Using UPET, PET-MAD-S 1.6 calculations were carried out for 7 films that contain tungsten. The table holds their calculated surface energy and mean nearest-neighbour distance.

```
crystal       crystal structure    film  surface energy (J/m²)  mean nearest-neighbour distance (Å)
WB(001)                    Cmcm   7.8 Å                  3.575                                 2.05
TaWN2(010)               Pmc2_1   5.8 Å                  2.702                                 2.11
AlW2N(10-10)           P6_3/mmc  12.3 Å                  2.885                                 2.23
Ta2WMo3(010)               Amm2   4.6 Å                  2.807                                 2.60
WMo3(010)                  Immm   6.7 Å                  3.145                                 2.67
NbWMo2(010)                Cmm2   6.8 Å                  2.920                                 2.70
NbW(010)                   Cmmm   6.8 Å                  2.855                                 2.74
```

The largest mean nearest-neighbour distance in the table belonged to NbW(010) (2.74 Å), the smallest to WB(001) (2.05 Å). Across the entries, the mean nearest-neighbour distance and the surface energy varied without a clear pattern between them.